**Computed values for crystals of space group P6_3/mmc that contain sulfur: band gaps**

For 7 crystals of space group P6_3/mmc that contain sulfur I ran r2SCAN calculations in VASP 6.6.1. The table shows the resulting band gaps. All geometries had been relaxed with PBE before I ran these calculations. The mean atomic mass column comes straight from the chemical formula, not from the calculations.

```
crystal,band gap (eV),mean atomic mass (u)
AlInS3,1.6,48
BaTiS3,0.0,56
BaZrS3,0.3,65
BaMnS3,0.0,58
ScTlS2,1.2,78
BaVS3,0.0,57
BaHfS3,0.5,82
```

The band gap climbs steadily along BaTiS3 0.0 eV, BaZrS3 0.3 eV, BaHfS3 0.5 eV, where the only change is one element moving down the group. The mean atomic mass tells you little about the band gap in this table. I don't see a consistent pattern.